# Crystals that contain platinum: formation energy, volume per atom and density

I calculated the formation energy, volume per atom and density of 16 crystals that contain platinum with PBEsol, using VASP 6.6.1, and collected the results in the following table.

| crystal | formation energy (eV/atom) | volume per atom (Å³) | density (g/cm³) |
|---|---|---|---|
| Zr2PdPtSi4 (Pm) | -0.77 | 15.4 | 8.02 |
| CoPt2IrSi8 (R3m) | -0.55 | 14.9 | 8.06 |
| Co3PtGeS2 (R-3m) | -0.13 | 13.4 | 8.97 |
| VCo2PtSi2 (P2_1/m) | -0.62 | 12.0 | 9.72 |
| Eu3In4Pt4 (I-43m) | -0.63 | 24.1 | 10.60 |
| MnCo2Ni4Pt (Pmm2) | -0.02 | 11.2 | 11.18 |
| PtSe (P4_2/m) | -0.28 | 19.5 | 11.69 |
| MnPd6Pt (P4/mmm) | -0.10 | 14.5 | 12.74 |
| MnFe3Pt2 (P4/mmm) | -0.01 | 13.0 | 13.02 |
| PdPt2Si (P2_1/m) | -0.40 | 15.8 | 13.82 |
| Pt2Re2SnSb (R3m) | 0.62 | 19.2 | 14.44 |
| Fe2PtIr (P4/mmm) | -0.12 | 13.0 | 15.89 |
| AgPt (Pmmn) | 0.00 | 15.7 | 16.01 |
| PtRh (P4/mmm) | -0.02 | 14.2 | 17.37 |
| MnFePt6 (Fm-3m) | -0.26 | 14.4 | 18.44 |
| NiPtIr6 (P-6m2) | 0.15 | 13.9 | 21.04 |

I found that a higher formation energy usually went together with a higher density. An exception to this was MnFe3Pt2: its formation energy (-0.01 eV/atom) was higher than that of MnFePt6 (-0.26 eV/atom), but its density (13.02 g/cm³) was lower than that of MnFePt6 (18.44 g/cm³). Averaged over the 4 crystals that contain cobalt, the density was 9.48 g/cm³. For the other crystals it was 14.42 g/cm³.